## Crystals of space group C2/m, calculated maximum atomic spin moment and density of states near the Fermi level

The maximum atomic spin moment and density of states near the Fermi level below were calculated for 10 crystals of space group C2/m with PBEsol, using VASP.

```
crystal    max. spin moment of an atom (μB)  DOS within 0.2 eV of the Fermi level (states/eV per atom)
Fe3Te4                                2.065                                                        0.8
Nb2Co7                                0.929                                                        1.5
CrNiB8                                0.015                                                        0.4
Sr2TaRuO6                             0.743                                                        0.3
CoAgAu2                               1.750                                                        1.0
MnCoPd2                               3.580                                                        1.0
NiPd                                  0.778                                                        1.5
CoNi4                                 1.693                                                        1.3
Hf3CrN4                               1.019                                                        0.3
Cr2CuS4                               1.053                                                        0.6
```

In this table, density of states near the Fermi level and maximum atomic spin moment show no clear relation. The 3 entries that contain chromium average 0.4 states/eV per atom in density of states near the Fermi level, against 1.1 states/eV per atom for all other entries.